# Defect formation energy, maximum shift of a host atom and outward shift of the neighbours in a set of point defects in crystals that contain phosphorus

For 19 point defects in crystals that contain phosphorus we calculated the defect formation energy, maximum shift of a host atom and outward shift of the neighbours with PET-OMat-S, using UPET 0.3.1, and the results are collected in the following table.

| crystal | crystal structure | defect | defect formation energy (eV) | max. shift of a host atom (Å) | mean outward shift of neighbours (Å) |
|---|---|---|---|---|---|
| TaNbAsP | Cm | As-on-P antisite (site 1 of 2), cell of 24 atoms | 0.77 | 0.055 | 0.05 |
| AlIn2SbP2 | Imm2 | Al vacancy, cell of 29 atoms | 2.44 | 0.542 | −0.26 |
| In2AsP | P-4m2 | In-on-As antisite, cell of 32 atoms | 2.10 | 0.180 | 0.13 |
| AlGaInP3 | P3m1 | P vacancy (next to 1 Al and 3 Ga), cell of 23 atoms | 3.21 | 0.271 | −0.10 |
| SiP2 | Pa-3 | Si vacancy, cell of 23 atoms | 2.50 | 0.057 | −0.05 |
| Al2GaInP4 | R3m | P vacancy (next to 1 Al and 3 In), cell of 31 atoms | 1.94 | 0.261 | −0.14 |
| Al4AsP3 | P-4m2 | As vacancy, +1.5% biaxial strain in the (001) plane, cell of 31 atoms | 3.67 | 0.134 | −0.13 |
| Cr2WP3 | P-6m2 | P vacancy (next to 6 Cr), cell of 23 atoms | 2.54 | 0.101 | 0.04 |
| GaAlP2 | R3m | Al-on-Ga antisite, cell of 28 atoms | −0.41 | 0.006 | −0.01 |
| Al2Ga4P3N3 | P3m1 | P vacancy (site 2 of 3), cell of 35 atoms | 1.53 | 0.359 | −0.28 |
| Zr2Co2SbP | R3m | Sb vacancy, cell of 23 atoms | 4.89 | 0.069 | 0.03 |
| Fe3P | I-4 | Fe vacancy (next to 10 Fe and 4 P), cell of 31 atoms | 0.99 | 0.081 | −0.03 |
| Al4GaP5 | Imm2 | P-on-Al antisite (site 2 of 2), cell of 30 atoms | 2.89 | 0.049 | 0.02 |
| Ga4In2Sb5P | Pm | P-on-Ga antisite (site 4 of 4), cell of 24 atoms | 1.58 | 0.102 | −0.01 |
| AlGaPN | P3m1 | Al-on-Ga antisite, cell of 36 atoms | −1.21 | 0.073 | −0.07 |
| Sn4As3P | Pm-3m | As-on-Sn antisite (next to 6 As), cell of 32 atoms | 0.36 | 0.164 | −0.06 |
| SrCd2SbP | P3m1 | P vacancy, cell of 29 atoms | 1.67 | 0.589 | −0.13 |
| AlIn3P4 | P-43m | Al-on-In antisite, cell of 32 atoms | −0.73 | 0.152 | −0.15 |
| GaBP2 | P3m1 | B vacancy, cell of 35 atoms | 0.67 | 1.767 | −0.32 |

Crystals with a larger maximum shift of a host atom mostly have a smaller outward shift of the neighbours. Not every pair fits. The In-on-As antisite in In2AsP has a maximum shift of a host atom of 0.180 Å and the Si vacancy in SiP2 one of 0.057 Å, so the maximum shift of a host atom of the In-on-As antisite in In2AsP is larger, but the outward shift of the neighbours of the In-on-As antisite in In2AsP is larger: 0.13 Å, compared with −0.05 Å for the Si vacancy in SiP2. A similar exception appears for the P vacancy in AlGaInP3 and the Al-on-In antisite in AlIn3P4. Here the maximum shift of a host atom of the P vacancy in AlGaInP3 is larger, 0.271 Å against 0.152 Å for the Al-on-In antisite in AlIn3P4, but the outward shift of the neighbours of the P vacancy in AlGaInP3 is larger: −0.10 Å compared with −0.15 Å.

The defect energies are for neutral defects, with atoms exchanged with the pure elements.